The table below collects the distance to the site's neighbours and substitution energy of 10 germanium-doped crystals, all of which were calculated at the r2SCAN level with VASP.

| crystal | crystal structure | defect | mean distance to neighbours (Å) | substitution energy (eV) |
|---|---|---|---|---|
| AlN | rock salt | Ge-doped, cell of 54 atoms | 2.22 | 12.174 |
| ScAl2InS6 | R3 | Ge-doped, cell of 40 atoms | 2.53 | 2.963 |
| BPS4 | I-4 | Ge-doped, cell of 30 atoms | 2.37 | 1.752 |
| In2AsP | Cm | Ge-doped, cell of 24 atoms | 2.61 | 1.444 |
| GaInAsP | R3m | Ge-doped, cell of 32 atoms | 2.44 | 1.330 |
| ZrTiPt2Si2 | Pmn2_1 | Ge-doped, cell of 24 atoms | 2.66 | 0.591 |
| Ga3SbAs2 | P3m1 | Ge-doped, cell of 36 atoms | 2.41 | 0.347 |
| ZrHfSi2 | Amm2 | Ge-doped, cell of 24 atoms | 2.73 | 0.336 |
| ScAl2 | cubic Laves | Ge-doped, cell of 24 atoms | 2.69 | 0.014 |
| ZnN2O6 | Pa-3 | Ge-doped, cell of 36 atoms | 1.69 | −0.864 |

The highest substitution energy in the set belongs to Ge-doped AlN (12.174 eV), and the lowest to Ge-doped ZnN2O6 (−0.864 eV). Across the table, the substitution energy and the distance to the site's neighbours appear largely unrelated. Averaged over the 3 crystals that contain aluminium, the substitution energy is 5.050 eV, while the other crystals average 0.705 eV.